The following table contains calculated band gaps for 8 crystals that contain magnesium. The calculations were done with HSE03 in the unnamed plane-wave code. The structures used here are those obtained from an earlier relaxation with PBEsol. The mean atomic mass in the table is not a result of the calculations but follows directly from the chemical formula.

| crystal | structure | band gap (eV) | mean atomic mass (u) |
|---|---|---|---|
| MgCuO2 | R-3m | 0.000 | 30.0 |
| Mg3Zn2HgO6 | P3m1 | 1.061 | 41.7 |
| MgCd4O5 | Cm | 1.289 | 55.4 |
| MgZn7O8 | P3m1 | 2.462 | 38.1 |
| CaMgZnO3 | P3m1 | 3.308 | 29.6 |
| MgZnO2 | P-4m2 | 3.456 | 30.4 |
| MgNiO2 | R-3m | 4.592 | 28.7 |
| Mg3ZnO4 | R-3m | 4.922 | 25.3 |

Looking at the mean atomic masses and band gaps together, a higher mean atomic mass is mostly accompanied by a smaller band gap. This does not hold for MgCd4O5 and MgCuO2. Although the mean atomic mass of MgCd4O5 is higher (55.4 u compared with 30.0 u), its band gap of 1.289 eV is larger than the 0.000 eV of MgCuO2.

I obtain the largest band gap for Mg3ZnO4, with 4.922 eV, and the smallest for MgCuO2, with 0.000 eV. For MgCuO2 and MgZnO2 I obtain nearly equal mean atomic masses (30.0 u and 30.4 u) but distinctly different band gaps, namely 0.000 eV and 3.456 eV.